Collected here are the effective electron mass, band gap and elastic constant C44 of 9 crystals of space group R3m, as obtained from r2SCAN calculations in the unnamed code.

| crystal | electron mass (mₑ) | band gap (eV) | C44 (GPa) |
|---|---|---|---|
| CaInAsSe | 0.075 | 0.733 | 0.8 |
| ZnTe | 0.114 | 1.812 | 21.0 |
| AlIn3Sb3As | 0.033 | 0.390 | 22.7 |
| Zn2TeSe | 0.126 | 1.038 | 23.6 |
| ZnSe | 0.127 | 1.901 | 25.1 |
| Ti2GaNi2P | 1.009 | 0.656 | 85.4 |
| Cd3HgTe3S | 0.075 | 0.734 | 12.1 |
| ZnS | 0.196 | 2.733 | 30.1 |
| MgInAsSe | 0.085 | 1.030 | 18.1 |

In most cases, a crystal with a higher elastic constant C44 also has a larger effective electron mass. An exception to the tendency is found in AlIn3Sb3As and MgInAsSe, where the elastic constant C44 is higher for AlIn3Sb3As (22.7 GPa versus 18.1 GPa) while the effective electron mass of AlIn3Sb3As is smaller (0.033 mₑ versus 0.085 mₑ).